Each of the 10 crystals that contain yttrium in this table has its band gap and formation energy given, calculated with PBEsol in the unnamed code.

```
crystal     structure  band gap (eV)  formation energy (eV/atom)
LuYAl4C4         P4/m           0.00                      0.2111
Th3YP8             Pm           0.00                     −1.0943
YB6             Pm-3m           0.00                     −0.4008
LaYPt4Si4        P4mm           0.00                     −1.1571
Y3Ti5CdSi6       P31m           0.00                     −0.3978
YCdPt2P        P4/nmm           0.00                     −0.6478
Y2AlGaPt8        Cmmm           0.00                     −0.9227
YSc2AlN4       I4/mmm           0.29                     −1.6565
Y2S3             Pbcn           1.89                     −2.1109
LaYAl2O6          R32           4.51                     −3.3847
```

The formation energy ranges from −3.3847 eV/atom for LaYAl2O6 up to 0.2111 eV/atom for LuYAl4C4. Crystals with a larger band gap mostly have a lower formation energy.